## Computed work function and density of states near the Fermi level for films that contain zinc

Using PBE as implemented in CP2K, we computed the work function and density of states near the Fermi level of 18 films that contain zinc. The table below summarizes these values. The calculations start from structures that had already been relaxed with PBEsol.

```
crystal            crystal structure                     film  work function (eV)  DOS within 0.2 eV of the Fermi level (states/eV per atom)
Zn4Ni3Ag(010)                   Cmmm                   18.0 Å               4.411                                                      0.426
LaZnPd2(10-10)              P6_3/mmc                    7.6 Å               3.137                                                      0.559
ZrHfZn(110)                     I4mm                    6.8 Å               4.172                                                      0.997
ZnGeAs2(11-20)                   R3m                    6.0 Å               5.087                                                      0.391
Li4Zn3Al(111)                      –  14 Å, Al at the surface               4.388                                                      0.333
LiZn(110)                  CsCl type                    4.3 Å               2.997                                                      0.556
VZn2Au(110)                   P4/mmm                    5.8 Å               4.567                                                      0.570
ZnRu2Si(110)                  P4/mmm                    6.2 Å               4.790                                                      1.030
Zr2ZnPt(110)                    P4mm                    9.5 Å               4.074                                                      0.681
Zr2ZnPd(110)                  P4/mmm                    9.5 Å               4.227                                                      1.230
ZnSnTe2(001)                       –  13 Å, Zn at the surface               4.828                                                      0.351
Mg5Mn2Zn3O10(001)                  –  11 Å, Mn at the surface               1.779                                                      0.043
ZnAlPd(110)             half-Heusler                   10.4 Å               4.314                                                      0.422
Li4Zn3Ga(111)                      –  14 Å, Ga at the surface               4.426                                                      0.303
Zn2PdPt(110)                    Pmmm                    4.4 Å               4.710                                                      0.283
Nb5Zn6Cd9(111)                     –  12 Å, Zn at the surface               3.814                                                      0.821
ZnNiSn2(10-10)                 P-3m1                    3.6 Å               4.238                                                      0.686
Li4Zn3Cd(111)                      –  14 Å, Cd at the surface               3.820                                                      0.412
```

Sorting the crystals by work function brings no visible order to their density of states near the Fermi level. The work function of Zr2ZnPd(110) (4.227 eV) is close to that of ZnNiSn2(10-10) (4.238 eV), whereas their density of states near the Fermi level is clearly different (1.230 states/eV per atom and 0.686 states/eV per atom).